**Crystals of space group Ibam: volume per atom and density**

These 10 crystals of space group Ibam are listed with their volume per atom and density, which we calculated with PBEsol in the unnamed plane-wave code. The mean atomic mass is not a calculated result. It follows directly from the formula.

| crystal | volume per atom (Å³) | mean atomic mass (u) | density (g/cm³) |
|---|---|---|---|
| MgSiO3 | 14.089 | 20 | 2.366 |
| ZnSiO3 | 14.002 | 28 | 3.355 |
| K2CoSe2 | 27.356 | 59 | 3.582 |
| YB3O6 | 9.719 | 22 | 3.713 |
| Rb2CoSe2 | 29.985 | 78 | 4.295 |
| Ti | 16.725 | 48 | 4.753 |
| Cs2CoSe2 | 33.386 | 97 | 4.801 |
| Mo | 15.615 | 96 | 10.204 |
| Ta8Ni3Pt | 15.748 | 152 | 15.982 |
| W | 16.064 | 184 | 19.003 |

The highest density belongs to W, at 19.003 g/cm³, and the lowest density to MgSiO3, at 2.366 g/cm³. As the mean atomic mass goes up, the density mostly goes up with it. ZnSiO3 breaks this: its mean atomic mass is higher than that of YB3O6, 28 u against 22 u, yet its density is lower, 3.355 g/cm³ against 3.713 g/cm³. ZnSiO3 is less dense than YB3O6 despite its heavier atoms because they take up more room, 14.002 Å³ per atom against 9.719 Å³. Density is mean atomic mass divided by volume per atom, so the larger volume explains it. For the 3 crystals that contain oxygen, the mean density comes to 3.145 g/cm³. The others average 8.946 g/cm³.